I computed the minimum direct gaps of 8 crystals that contain germanium at the LDA level with GPAW, and the table below summarizes the values. All calculations used structures that had previously been relaxed with rev-vdW-DF2. I derived the mean atomic mass from the chemical formula, not from the calculations.

| crystal | minimum direct gap (eV) | mean atomic mass (u) |
|---|---|---|
| GeBi3SbSe7 (P3m1) | 0.2 | 114.51 |
| Ge8Te3Se4S (Pm) | 0.5 | 81.99 |
| Y2GeSb2Te7 (P3m1) | 0.6 | 115.60 |
| GeSnS2 (Pmn2_1) | 1.1 | 63.86 |
| GeC (P-6m2) | 1.3 | 42.32 |
| GeH4 (C2/c) | 1.4 | 15.33 |
| MgSi2GeO6 (R3) | 3.4 | 24.91 |
| BaGeF4 (P4/nmm) | 3.8 | 47.66 |

The smallest minimum direct gap in this set is that of GeBi3SbSe7 (0.2 eV), and the largest is that of BaGeF4 (3.8 eV). Looking at the mean atomic masses and minimum direct gaps together, a higher mean atomic mass is mostly accompanied by a smaller minimum direct gap. For BaGeF4 and GeH4, the trend is reversed: BaGeF4 has the higher mean atomic mass of the two (47.66 u and 15.33 u), but the minimum direct gap of BaGeF4 (3.8 eV) is larger than that of GeH4 (1.4 eV).